Table of minimum optical phonon frequency, elastic constant C13 and elastic constant C11: crystals that contain titanium

The table below lists the minimum optical phonon frequency, elastic constant C13 and elastic constant C11 of 15 crystals that contain titanium, all calculated with SevenNet-0 in SevenNet.

| crystal | min. optical phonon at Γ (cm⁻¹) | C13 (GPa) | C11 (GPa) |
|---|---|---|---|
| Ti4NbN5 (R-3m) | 99 | 225.15 | 435.6 |
| Ti3Nb2N5 (R-3m) | 89 | 234.32 | 400.9 |
| TiSiC2 (P-4m2) | 253 | 160.21 | 320.4 |
| TiNbC (P3m1) | 208 | 102.77 | 314.1 |
| Ti3SnPb2O9 (P-3m1) | −202 | 115.62 | 281.6 |
| TiTaW2 (P4/mmm) | 49 | 182.50 | 263.2 |
| TiNbO4 (P-4m2) | 48 | 65.54 | 245.9 |
| Ti4Ga2CN (P-3m1) | 71 | 105.68 | 238.6 |
| LaTiTeO2 (P4/mmm) | −416 | 25.46 | 231.0 |
| BaCaZrTiO6 (P4mm) | 40 | 82.58 | 203.0 |
| TiAl2Co2Ni (P-4m2) | 48 | 121.70 | 163.5 |
| TiCrCo2Sb2 (R3m) | 73 | 91.42 | 146.3 |
| TiCu2Mo (P-6m2) | 70 | 102.93 | 131.7 |
| BaTiO2 (R3m) | 80 | 55.04 | 77.1 |
| TiSn3Te8 (R-3m) | 20 | 7.52 | 19.5 |

Where the elastic constant C13 is higher, the elastic constant C11 is mostly higher as well, though not in every case. Compare TiAl2Co2Ni and TiNbC. Although TiAl2Co2Ni has the higher elastic constant C13 (121.70 GPa, with 102.77 GPa for TiNbC), its elastic constant C11 is lower, at 163.5 GPa against 314.1 GPa. The 4 crystals that contain niobium have a mean elastic constant C11 of 349.1 GPa, against 188.7 GPa for the others. Elastic constant C13 hardly separates TiNbC from TiCu2Mo (102.77 GPa and 102.93 GPa), whereas elastic constant C11 does so clearly (314.1 GPa and 131.7 GPa).

A minus sign on a phonon frequency in this table marks it as imaginary, and a structure with such a frequency is not stable in this form. Not all of these crystals need exist outside calculations. Some are purely hypothetical, and these results say nothing about whether they can be made.